**Calculated density of states near the Fermi level and net spin moment per atom of films with (001) faces that contain iron**

Listed here are 13 films with (001) faces that contain iron together with their density of states near the Fermi level and net spin moment per atom, as calculated in FLEUR at the WC level. Before these calculations, the structures had been relaxed using PBEsol.

| crystal | crystal structure | film | DOS within 0.2 eV of the Fermi level (states/eV per atom) | net moment per atom (μB) |
|---|---|---|---|---|
| MgFeNiO3(001) | – | 13 Å, Ni at the surface | 0.52 | 0.9 |
| Al3Fe4(001) | – | 10 Å, Al at the surface | 0.74 | 1.1 |
| AlGa2Fe4(001) | – | 10 Å, Ga at the surface | 0.69 | 1.2 |
| AlIn2Fe4(001) | – | 10 Å, In at the surface | 0.73 | 1.2 |
| AlFe4Si2(001) | – | 10 Å, Si at the surface | 0.58 | 1.2 |
| MgFe2O3(001) | – | 13 Å, Fe at the surface | 0.53 | 1.3 |
| FeCo4Ru(001) | – | 8 Å, Ru at the surface | 1.16 | 1.5 |
| Fe2Co4Rh3(001) | – | 12 Å, Fe at the surface | 1.59 | 1.6 |
| MnFe2Ni3(001) | P2/m | 12.2 Å | 1.08 | 1.6 |
| MnFe2(001) | Fmmm | 6.0 Å | 1.37 | 1.7 |
| FeCo2(001) | – | 8 Å, Fe at the surface | 1.05 | 1.9 |
| Fe4Co(001) | I4/mmm | 21.1 Å | 0.97 | 2.3 |
| Fe(001) | bcc | 8.4 Å | 1.43 | 2.5 |

On the whole, the density of states near the Fermi level tends to be higher where the net spin moment per atom is larger. MgFe2O3(001) and Al3Fe4(001) run against this trend. The net spin moment per atom of MgFe2O3(001) is larger (1.3 μB versus 1.1 μB), while its density of states near the Fermi level is lower (0.53 states/eV per atom versus 0.74 states/eV per atom). The highest density of states near the Fermi level here belongs to Fe2Co4Rh3(001) (1.59 states/eV per atom), and the lowest to MgFeNiO3(001) (0.52 states/eV per atom). Averaged over the 4 crystals that contain aluminium, the density of states near the Fermi level is 0.68 states/eV per atom, compared with 1.08 states/eV per atom for the others.